Calculated band gap, volume per atom and formation energy of crystals that contain oxygen

Each row of the table is one of 14 crystals that contain oxygen. The columns give band gap, volume per atom and formation energy, calculated with PBEsol and the program VASP 6.6.1.

| crystal | band gap (eV) | volume per atom (Å³) | formation energy (eV/atom) |
|---|---|---|---|
| SnO2 (Fddd) | 2.0 | 22.892 | -1.2938 |
| BaGeCO (R3m) | 0.0 | 19.629 | 0.2999 |
| K3NaTeSO8 (P3m1) | 2.5 | 16.109 | -1.6814 |
| Hf5P5O2 (C2/m) | 0.0 | 16.042 | -1.6121 |
| Ba3Nb2PbO9 (P-3m1) | 2.1 | 15.748 | -2.7198 |
| Ti2SnO (Cmmm) | 0.0 | 15.328 | -1.2979 |
| Y2SnPbO6 (R32) | 1.1 | 14.982 | -2.3501 |
| BaSrZrSnO6 (I-4) | 4.0 | 13.916 | -2.8954 |
| LaY2AlO6 (Cmc2_1) | 4.4 | 13.584 | -3.5159 |
| GaFeP2O6 (R3m) | 0.4 | 12.640 | -1.5531 |
| Al3InC2O2 (P3m1) | 0.0 | 12.444 | -0.8504 |
| NbGeO4 (P2/c) | 0.0 | 10.439 | -2.2016 |
| Zn3BeO4 (I-42m) | 1.6 | 10.347 | -1.7940 |
| Hf2GeO6 (P-3m1) | 2.2 | 10.089 | -2.7649 |

Compare any two crystals in the table. In most cases, the one with the larger band gap has the lower formation energy. SnO2 and NbGeO4 run against this tendency. Although SnO2 has the larger band gap (2.0 eV, compared with 0.0 eV for NbGeO4), its formation energy of -1.2938 eV/atom is higher than the -2.2016 eV/atom of NbGeO4.